**Calculated density and volume per atom for crystals that contain nitrogen**

For 13 crystals that contain nitrogen, the table gives the density and volume per atom as calculated in UPET at the PET-OMat-S level.

| crystal | structure | density (g/cm³) | volume per atom (Å³) |
|---|---|---|---|
| AlGa2B3N6 | P31m | 4.53 | 8.7 |
| TiVCN | P4/mmm | 5.50 | 9.4 |
| ZrRu2N3 | I4/mmm | 8.76 | 10.6 |
| Sc2Al2GaInN6 | P4mm | 5.36 | 10.6 |
| TaN | NiAs type | 14.83 | 10.9 |
| InB3P2N2 | P3m1 | 4.34 | 11.4 |
| Ca2LiMg2B3N6 | Fmmm | 2.60 | 11.5 |
| NbAlN2 | P3m1 | 5.10 | 12.0 |
| Zr4Nb2C3N3 | P-3m1 | 7.18 | 12.1 |
| Zr2CN | R3m | 5.45 | 15.9 |
| Y5AlN6 | P-6m2 | 4.72 | 16.3 |
| Ga2AsN | R3m | 5.47 | 17.3 |
| Ga6P5N | C222 | 4.26 | 19.1 |

- Of all entries, Ga6P5N has the largest volume per atom (19.1 Å³) and AlGa2B3N6 the smallest volume per atom (8.7 Å³).
- The volume per atom does not follow the density in any clear way here.
- The density of a crystal is its mean atomic mass over its volume per atom. For masses in u and volumes in Å³, the factor 1.6605 converts this ratio to g/cm³.
- Averaged over the 3 crystals that contain boron, the volume per atom is 10.5 Å³. For the rest it is 13.4 Å³.
- The density hardly separates TiVCN (5.50 g/cm³) from Ga2AsN (5.47 g/cm³). Their volumes per atom, 9.4 Å³ and 17.3 Å³, are clearly apart.